For 9 films that contain nickel, the net spin moment per atom and density of states near the Fermi level were calculated with PW91 using FLEUR, and the results are collected in the table. All structures used here had first been relaxed with PBEsol.

```
crystal         crystal structure                     film  net moment per atom (μB)  DOS within 0.2 eV of the Fermi level (states/eV per atom)
Ni2Cu3(111)                     –  10 Å, Ni at the surface                       0.1                                                        1.0
Ni2Rh3(111)                     –  11 Å, Ni at the surface                       0.3                                                        1.8
CoNi2CuPt(001)                  –  12 Å, Pt at the surface                       0.6                                                        1.3
Co2Ni2Cu(001)                   –  12 Å, Co at the surface                       0.9                                                        1.1
FeNi3Pt(100)                    –   7 Å, Pt at the surface                       1.0                                                        1.1
FeNi3(111)             Cu3Au type                    6.0 Å                       1.2                                                        1.0
Fe2Ni3(100)                     –   7 Å, Fe at the surface                       1.5                                                        1.0
FeNi(110)                  P4/mmm                    8.7 Å                       1.7                                                        0.9
Fe2CoNi(110)               P4/mmm                    8.1 Å                       2.0                                                        0.8
```

In this set, the density of states near the Fermi level was highest for Ni2Rh3(111), with 1.8 states/eV per atom, and lowest for Fe2CoNi(110), with 0.8 states/eV per atom. Crystals with a higher density of states near the Fermi level mostly had a smaller net spin moment per atom. Comparing Co2Ni2Cu(001) with Ni2Cu3(111) went against the tendency: the density of states near the Fermi level of Co2Ni2Cu(001) was higher (1.1 states/eV per atom against 1.0 states/eV per atom), yet its net spin moment per atom was larger (0.9 μB against 0.1 μB). The 5 crystals that contain iron had a mean density of states near the Fermi level of 1.0 states/eV per atom, against 1.3 states/eV per atom for the remaining crystals.